## Crystals of space group I4/m that contain carbon: lattice parameter c, formation energy and volume per atom

For 6 crystals of space group I4/m that contain carbon we computed the lattice parameter c, formation energy and volume per atom at the PBE level in Quantum ESPRESSO. The results are given in the following table. The mean atomic mass in the table comes straight from the formula, not from the calculations.

| crystal | c (Å) | formation energy (eV/atom) | volume per atom (Å³) | mean atomic mass (u) |
|---|---|---|---|---|
| V5CN4 | 4.1158 | -0.9111 | 8.782 | 32 |
| Ti5CN4 | 4.2656 | -1.5944 | 9.693 | 31 |
| Nb5CN4 | 4.4140 | -0.9430 | 10.934 | 53 |
| Ta4WC5 | 4.4527 | -0.4773 | 11.052 | 97 |
| Hf5CN4 | 4.5640 | -1.6233 | 11.895 | 96 |
| Zr5CN4 | 4.6176 | -1.6261 | 12.309 | 52 |

Looking at the lattice parameter c, Zr5CN4 comes out on top with 4.6176 Å, and V5CN4 comes last with 4.1158 Å. The volume per atom and the lattice parameter c put the crystals in exactly the same order. We can follow one group of the periodic table in the series Ti5CN4 4.2656 Å, Zr5CN4 4.6176 Å, Hf5CN4 4.5640 Å. The lattice parameter c shows no steady trend along it.